# Band gap and effective hole mass across crystals of three elements

This page collects the calculated band gap and effective hole mass of 9 crystals of three elements, obtained with PBE in CP2K. The structures were relaxed beforehand with LDA, a different method.

| crystal | structure | band gap (eV) | hole mass (mₑ) |
|---|---|---|---|
| Ga2AsP | Pm | 1.196 | 0.16 |
| Al2AsP | R3m | 1.309 | 0.32 |
| Si5SnC6 | P3m1 | 0.736 | 0.62 |
| Sc4GaN5 | R-3m | 0.321 | 0.65 |
| GaInSe3 | Cm | 0.430 | 0.66 |
| Zr3Si5C8 | P-4 | 0.351 | 0.68 |
| Os4Si3Ge | R3 | 0.494 | 1.22 |
| NbInO4 | Cmmm | 2.097 | 1.88 |
| Si2N2O | Cmc2_1 | 5.163 | 2.39 |

Of all entries, Si2N2O has the largest effective hole mass (2.39 mₑ) and Ga2AsP the smallest effective hole mass (0.16 mₑ). Across these crystals, band gap and effective hole mass do not follow each other in any clear way. The effective hole mass averages 0.49 mₑ among the 3 crystals that contain gallium and 1.19 mₑ among the rest.

As usual for PBE, the calculated band gaps are likely smaller than measured.